VASP was used to calculate the volume per atom, Debye temperature and band gap of 11 crystals of space group P-43m with PBEsol, and the results were entered in the table. Unlike the other columns, the mean atomic mass was derived from the formula rather than calculated.

```
crystal      volume per atom (Å³)  elastic Debye temperature (K)  mean atomic mass (u)  band gap (eV)
Si5C3                      12.481                         886.21                 22.06           0.00
Mg4HfN4                    12.952                         562.11                 36.86           2.35
Ti4Ni3PtGe4                15.290                         433.38                 71.10           0.31
Zn3CuS4                    18.632                         303.62                 48.49           0.00
Li4Mg4As3P                 18.977                         460.22                 31.73           1.22
BeHg3S4                    22.056                         216.75                 92.38           0.39
ZnHg3S4                    23.782                         193.10                 99.42           0.00
Li4Mg4Bi3As                23.933                         264.67                 68.90           0.51
NaSrIn3P4                  27.244                         191.90                 64.33           0.34
BeCd3Te4                   30.776                         186.88                107.08           1.22
Mg3CdTe4                   33.591                         173.79                 86.97           1.81
```

The highest Debye temperature was calculated for Si5C3, at 886.21 K, and the lowest Debye temperature for Mg3CdTe4, at 173.79 K. The table showed a tendency for crystals of higher Debye temperature to have a smaller volume per atom. Not every crystal followed this tendency. Li4Mg4As3P, with a Debye temperature of 460.22 K, had a higher Debye temperature than Ti4Ni3PtGe4 (433.38 K), yet its volume per atom of 18.977 Å³ was larger than the 15.290 Å³ of Ti4Ni3PtGe4. Whether every one of these crystals can be made was not shown by these calculations. Some of them exist only on paper.